### Point defects in crystals that contain zinc: calculated gap between filled and empty levels and defect formation energy

I ran HSE06 calculations in VASP 6.6.1 for 7 point defects in crystals that contain zinc, and the table gives the resulting gap between filled and empty levels and defect formation energy.

| crystal | crystal structure | defect | gap between filled and empty levels (eV) | defect formation energy (eV) |
|---|---|---|---|---|
| ZnCd4Te4Se | I-4m2 | Cd-on-Te antisite (next to 2 Cd and 2 Zn), cell of 30 atoms | 0.7 | 3.5 |
| Zn3Hg2Se5 | Imm2 | Se interstitial, cell of 31 atoms | 0.9 | 1.8 |
| MgZn6Te2Se5 | R3m | Se vacancy (site 5 of 5), cell of 41 atoms | 1.2 | 4.0 |
| ZnHgS2 | R3m | Hg-on-Zn antisite, cell of 28 atoms | 1.3 | 1.4 |
| Zn7Te4S3 | Imm2 | S vacancy (site 2 of 2), cell of 27 atoms | 1.7 | 3.4 |
| Zn3Cd4SeS6 | R3m | Cd interstitial, cell of 43 atoms | 1.7 | 2.6 |
| ScZn3GaO6 | R3m | O vacancy (site 3 of 6), cell of 32 atoms | 1.8 | 4.5 |

In this table the gap between filled and empty levels and the defect formation energy showed no clear relation. The O vacancy in ScZn3GaO6 had the largest gap between filled and empty levels in the table (1.8 eV), and the Cd-on-Te antisite in ZnCd4Te4Se had the smallest gap between filled and empty levels (0.7 eV). Taking only the 4 crystals that contain selenium, I got a mean gap between filled and empty levels of 1.1 eV. The others gave a mean of 1.6 eV. Defect energies were computed for neutral defects, with atoms exchanged with the pure elements.